Calculated transverse speed of sound, Poisson's ratio, formation energy and elastic constant C44 of crystals of two elements

Calculations with WC in SIESTA gave transverse speed of sound, Poisson's ratio, formation energy and elastic constant C44 for 10 crystals of two elements. The results are listed below.

| crystal | structure | transverse speed of sound (km/s) | Poisson's ratio | formation energy (eV/atom) | C44 (GPa) |
|---|---|---|---|---|---|
| FeAu3 | Cu3Au type | 0.739 | 0.47 | 0.223 | 13 |
| NiAu3 | Cu3Au type | 1.374 | 0.42 | 0.152 | 58 |
| GeSn | P3m1 | 2.173 | 0.29 | 0.075 | 24 |
| Al2Pt | antifluorite | 2.224 | 0.36 | -0.885 | 43 |
| Al2Au | antifluorite | 2.303 | 0.34 | -0.465 | 49 |
| GaSb | wurtzite | 2.321 | 0.26 | -0.113 | 24 |
| Si3As4 | P-43m | 3.154 | 0.24 | -0.022 | 53 |
| SrSi2 | CdI2 type | 3.173 | 0.25 | -0.479 | 45 |
| Ti3Cu | Pm-3n | 3.185 | 0.31 | -0.068 | 48 |
| ZrAs | P6_3/mmc | 3.231 | 0.27 | -1.232 | 119 |

FeAu3 has the highest formation energy in the table, 0.223 eV/atom. The lowest formation energy belongs to ZrAs, with -1.232 eV/atom. Where the formation energy is higher, the transverse speed of sound is mostly lower. Ti3Cu does not follow this. Its formation energy is higher than that of Al2Pt, -0.068 eV/atom against -0.885 eV/atom. Yet its transverse speed of sound is higher: 3.185 km/s against 2.224 km/s.